## Table of mean nearest-neighbour distance, density of states near the Fermi level and band gap for crystals of space group R32

We look at 8 crystals of space group R32. The table gives their mean nearest-neighbour distance, density of states near the Fermi level and band gap. The values were calculated in VASP 6.6.1 with LDA.

```
crystal	mean nearest-neighbour distance (Å)	DOS within 0.2 eV of the Fermi level (states/eV per atom)	band gap (eV)
Nb3V3Sn2	2.597	1.369	0.00
Ta5Mo3	2.622	1.070	0.00
Zr3Ti3Hg2	2.711	0.716	0.00
V3CN2	2.043	0.626	0.00
Ta3CN2	2.216	0.430	0.00
Nb3CN2	2.213	0.424	0.00
Ta2WN3	2.193	0.344	0.00
Mg5Au	2.963	0.300	0.00
```

There is no clear connection between the density of states near the Fermi level and the mean nearest-neighbour distance in these data.